We report the longitudinal speed of sound, Debye temperature, Young's modulus and mean nearest-neighbour distance of 17 crystals of three elements. Each value was calculated with PET-OMAD-S, as implemented in UPET 0.3.1.

| crystal | structure | longitudinal speed of sound (km/s) | elastic Debye temperature (K) | Young's modulus (GPa) | mean nearest-neighbour distance (Å) |
|---|---|---|---|---|---|
| BaLaAl8 | Cmmm | 4.596 | 253.6 | 45.73 | 2.7728 |
| La4P3N | Pm-3m | 4.775 | 263.4 | 78.54 | 2.9253 |
| KZnP | P6_3/mmc | 4.848 | 334.5 | 65.48 | 2.6991 |
| ZnGa2S4 | I-4 | 4.751 | 339.6 | 75.43 | 2.2910 |
| LiPF6 | R-3 | 3.814 | 358.9 | 38.59 | 1.6817 |
| Ti3PbB | Pm-3m | 5.366 | 398.4 | 174.35 | 2.3354 |
| Al2AsP | Cm | 6.439 | 422.7 | 99.10 | 2.3908 |
| GaIn4Sb5 | R3m | 3.513 | 197.5 | 54.36 | 2.7680 |
| HfVB4 | Immm | 7.882 | 804.7 | 507.72 | 1.9659 |
| CuAu3Sn4 | C2/m | 3.294 | 183.4 | 68.90 | 2.7115 |
| TaNb2C3 | P-3m1 | 6.804 | 556.0 | 361.64 | 2.2169 |
| VWC2 | P-6m2 | 6.699 | 516.0 | 302.97 | 2.0372 |
| YSc3Cu4 | Im-3m | 4.896 | 332.7 | 99.85 | 2.8289 |
| NbReSi4 | C2/m | 6.950 | 584.6 | 345.85 | 2.6164 |
| HfMoSi | P-62m | 5.384 | 389.7 | 234.31 | 2.6065 |
| In4AsP3 | P-4m2 | 4.524 | 273.9 | 77.18 | 2.5604 |
| Ti2NbB6 | R-3m | 9.934 | 1033.5 | 516.25 | 1.9580 |

A higher Debye temperature is, in most cases, accompanied by a smaller mean nearest-neighbour distance. The trend does not hold for NbReSi4 and LiPF6. Although the Debye temperature of NbReSi4 is higher (584.6 K compared with 358.9 K), its mean nearest-neighbour distance is larger, at 2.6164 Å against 1.6817 Å. A second exception is found for La4P3N and CuAu3Sn4. La4P3N has the higher Debye temperature of the two (263.4 K against 183.4 K), yet its mean nearest-neighbour distance is larger than that of CuAu3Sn4 (2.9253 Å against 2.7115 Å). The mean nearest-neighbour distance is largest for La4P3N (2.9253 Å) and smallest for LiPF6 (1.6817 Å).